### Point defects in crystals that contain cadmium: defect formation energy, gap between filled and empty levels and maximum shift of a host atom

Table lists 9 point defects in crystals that contain cadmium with defect formation energy, gap between filled and empty levels and maximum shift of a host atom, calculated with PBEsol in VASP.

```
crystal   crystal structure                                                                                          defect  defect formation energy (eV)  gap between filled and empty levels (eV)  max. shift of a host atom (Å)
CdHgSeS                 R3m                                                              S-on-Se antisite, cell of 28 atoms                          -0.1                                       0.0                          0.090
Li4CdP2                R-3m                                                      Li vacancy (6-fold site), cell of 27 atoms                           2.0                                       0.0                          0.250
Cd2AsI                  R3m                                                             Cd-on-As antisite, cell of 28 atoms                           1.6                                       0.0                          0.766
Mg3CdF8                Pmmm                                                                H interstitial, cell of 37 atoms                           2.1                                       0.0                          0.680
Lu4CdNi               F-43m                                                     Lu vacancy (next to 2 Ni), cell of 23 atoms                           2.7                                       0.0                          0.093
Zn4CdO5                 R3m                                                       O vacancy (site 4 of 5), cell of 29 atoms                           3.9                                       0.6                          0.303
Cd6TeSe5                 R3                                               Se-on-Cd antisite (site 3 of 4), cell of 24 atoms                           2.6                                       0.7                          0.177
CdHgS2                   Cm  S vacancy (next to 1 Cd and 3 Hg), −2.4% biaxial strain in the (10-10) plane, cell of 31 atoms                           1.3                                       1.2                          0.733
CdSe            zinc blende                                                                    Se vacancy, cell of 31 atoms                           2.9                                       1.4                          0.486
```

Gap between filled and empty levels and maximum shift of a host atom show no consistent trend here. Reference for the defect energies is the pure elements, with which atoms are exchanged. All defects are neutral.